10 tin vacancies listed. Their outward shift of the neighbours and maximum shift of a host atom were calculated with r2SCAN, run in the unnamed plane-wave code.

| crystal | crystal structure | defect | mean outward shift of neighbours (Å) | max. shift of a host atom (Å) |
|---|---|---|---|---|
| AuSnAs | C2 | Sn vacancy, cell of 35 atoms | -0.4 | 1.35 |
| Rb2SnBr3Cl3 | Fmm2 | Sn vacancy, cell of 35 atoms | -0.3 | 2.02 |
| Ge2Sn | P3m1 | Sn vacancy (site 1 of 2), cell of 23 atoms | -0.2 | 0.34 |
| FeCu2SnSe4 | I-42m | Sn vacancy, cell of 31 atoms | -0.1 | 0.12 |
| TiPtSn | half-Heusler | Sn vacancy, cell of 23 atoms | 0.0 | 0.03 |
| Si3Sn9O16 | C222 | Sn vacancy (site 2 of 3), cell of 27 atoms | 0.1 | 0.35 |
| Sn4S5 | I4/m | Sn vacancy, cell of 35 atoms | 0.2 | 0.30 |
| PtSn4 | Ccce | Sn vacancy, cell of 29 atoms | 0.2 | 0.24 |
| MgZnSn2O6 | R3 | Sn vacancy (site 1 of 2), cell of 39 atoms | 0.2 | 0.30 |
| Cd3Cu2Sn3O8 | C2 | Sn vacancy (site 1 of 2), cell of 31 atoms | 0.3 | 1.75 |

Maximum shift of a host atom shows no clear dependence on outward shift of the neighbours in these rows. The outward shift of the neighbours of the Sn vacancy in Cd3Cu2Sn3O8 is the largest here, 0.3 Å. That of the Sn vacancy in AuSnAs is the smallest, -0.4 Å.